### Density of states near the Fermi level, Fermi velocity, maximum atomic spin moment and degree of spin polarisation near the Fermi level of crystals that contain nickel

Below are density of states near the Fermi level, Fermi velocity, maximum atomic spin moment and degree of spin polarisation near the Fermi level for 12 crystals that contain nickel. All values come from r2SCAN calculations run in VASP. The geometries come from a prior relaxation with PBE.

| crystal | DOS within 0.2 eV of the Fermi level (states/eV per atom) | mean Fermi velocity (×10⁵ m/s) | max. spin moment of an atom (μB) | degree of spin polarisation (%) |
|---|---|---|---|---|
| Fe3Ni (Cu3Au type) | 0.99 | 3.0 | 2.877 | 74.8 |
| ZnFeNiAu (Pmm2) | 0.63 | 3.8 | 3.108 | 57.8 |
| CoNiPt2 (Pmmm) | 0.96 | 3.4 | 2.210 | 66.0 |
| CdNiS2 (R3m) | 0.43 | 3.2 | 1.262 | 43.2 |
| Ni2Pt (CdI2 type) | 1.17 | 3.4 | 0.858 | 71.6 |
| MnFeNi2 (P4/mmm) | 0.64 | 4.2 | 3.677 | 54.0 |
| FeCoNi (P3m1) | 0.99 | 3.0 | 2.844 | 72.4 |
| CoNiPt2 (Pmm2) | 0.91 | 3.4 | 2.154 | 68.0 |
| Ni2Rh (CdI2 type) | 1.05 | 3.7 | 0.879 | 64.1 |
| CoNiCu2 (Pmm2) | 0.66 | 3.7 | 1.974 | 48.5 |
| MnCoNiSn (F-43m) | 0.24 | 7.4 | 3.828 | 30.2 |
| NiPd (P-3m1) | 1.59 | 2.4 | 0.896 | 78.4 |

At 78.4 %, the degree of spin polarisation near the Fermi level of NiPd is the highest in the table. At 30.2 %, that of MnCoNiSn is the lowest. A higher density of states near the Fermi level tends to come with a higher degree of spin polarisation near the Fermi level. The trend does not always hold. Ni2Pt has a higher density of states near the Fermi level than Fe3Ni (1.17 states/eV per atom against 0.99 states/eV per atom), yet its degree of spin polarisation near the Fermi level is lower: 71.6 % compared with 74.8 %.